A table of 9 tellurium interstitials is given below, with the defect formation energy and gap between filled and empty levels of each. These quantities were computed with rev-vdW-DF2, and Quantum ESPRESSO was used for the calculations.

| crystal | crystal structure | defect | defect formation energy (eV) | gap between filled and empty levels (eV) |
|---|---|---|---|---|
| SnBiSbTe4 | R3m | Te interstitial, cell of 29 atoms | 2.0 | 0.000 |
| Ge2Sb2Te5 | P-3m1 | Te interstitial, cell of 37 atoms | 2.2 | 0.041 |
| GeSb2Te4 | R3m | Te interstitial, cell of 29 atoms | 2.3 | 0.000 |
| WMo3Te6Se2 | Pmm2 | Te interstitial, cell of 25 atoms | 3.4 | 0.132 |
| Mo2Te3Se | P3m1 | Te interstitial, cell of 25 atoms | 3.6 | 0.410 |
| Mo4Te2SeS5 | P3m1 | Te interstitial, cell of 37 atoms | 2.3 | 0.000 |
| WMoTe4 | P-6m2 | Te interstitial, −1.5% biaxial strain in the (0001) plane, cell of 25 atoms | 4.2 | 0.000 |
| GeSb2Te2Se2 | R3m | Te interstitial, cell of 29 atoms | 2.2 | 0.046 |
| WTe2 | P6_3/mmc | Te interstitial, cell of 25 atoms | 4.3 | 0.000 |

- The gap between filled and empty levels does not follow the defect formation energy in any clear way for the crystals listed here.
- The lowest defect formation energy in this set, 2.0 eV, belongs to the Te interstitial in SnBiSbTe4, and the highest defect formation energy, 4.3 eV, belongs to the Te interstitial in WTe2.
- If only the 3 crystals that contain tungsten are considered, a mean defect formation energy of 4.0 eV is obtained, compared with 2.4 eV for the remaining crystals.

The defects are neutral, and their energies are given for atoms exchanged with the pure elements.